Calculated maximum atomic spin moment and Fermi velocity for crystals of two elements

The table lists maximum atomic spin moment and Fermi velocity for 19 crystals of two elements. All values were calculated with revTPSS in VASP. The geometries used here were relaxed with PBE first.

```
crystal             max. spin moment of an atom (μB)  mean Fermi velocity (×10⁵ m/s)
FeO (rock salt)                                 3.62                           3.149
FePt (WC type)                                  2.92                           3.692
FeO (NiAs type)                                 3.58                           1.531
ZrCo (CsCl type)                                1.16                           4.799
FeNi (WC type)                                  2.60                           3.414
CuRh (Pmma)                                     0.75                           2.863
CrSe (wurtzite)                                 3.65                           2.892
FeSe (NiAs type)                                2.43                           3.229
FeCo (R-3m)                                     2.59                           3.015
TbN (rock salt)                                 5.80                           1.405
Mn3Ge (Cu3Au type)                              1.92                           1.814
ErBi (rock salt)                                2.44                           0.399
FeNi (R-3m)                                     2.62                           3.459
FeNi (C2/m)                                     2.69                           3.236
FeTe (NiAs type)                                2.09                           2.899
FePd (R-3m)                                     2.98                           3.722
TbBi (rock salt)                                5.64                           1.204
FePt (R-3m)                                     2.95                           4.197
TmN (rock salt)                                 1.71                           0.504
```

The maximum atomic spin moment ranges from 0.75 μB for CuRh to 5.80 μB for TbN. No clear pattern links the maximum atomic spin moment to the Fermi velocity in this set.